This table lists the minimum direct gap, longitudinal speed of sound, bulk modulus and mean nearest-neighbour distance of 8 crystals of three elements. All values were calculated with PBEsol+D3 in SIESTA.

| crystal | minimum direct gap (eV) | longitudinal speed of sound (km/s) | bulk modulus (GPa) | mean nearest-neighbour distance (Å) |
|---|---|---|---|---|
| Rb3BrCl2 (P-3m1) | 4.5 | 2.835 | 15 | 3.3099 |
| MgCdSe2 (R3m) | 1.4 | 3.965 | 53 | 2.5818 |
| Ga3AlAs4 (P-43m) | 0.9 | 5.127 | 73 | 2.4509 |
| LiInO2 (R-3m) | 2.5 | 5.460 | 103 | 2.2066 |
| ZnIn2O4 (spinel) | 1.3 | 5.922 | 155 | 2.0645 |
| LiZnN (half-Heusler) | 0.8 | 6.438 | 105 | 2.0898 |
| AlCuO2 (R-3m) | 2.6 | 7.315 | 182 | 1.8672 |
| GaAlN2 (P3m1) | 2.9 | 8.589 | 200 | 1.9066 |

The bulk modulus ranges from 15 GPa for Rb3BrCl2 to 200 GPa for GaAlN2. As a rule, the longitudinal speed of sound is higher where the bulk modulus is higher. This is a tendency, not a strict law.

Compare ZnIn2O4 with LiZnN. Although ZnIn2O4 has the higher bulk modulus (155 GPa, against 105 GPa), its longitudinal speed of sound of 5.922 km/s is lower than the 6.438 km/s of LiZnN. The 3 crystals that contain aluminium have a mean bulk modulus of 152 GPa. The others have a mean of 86 GPa.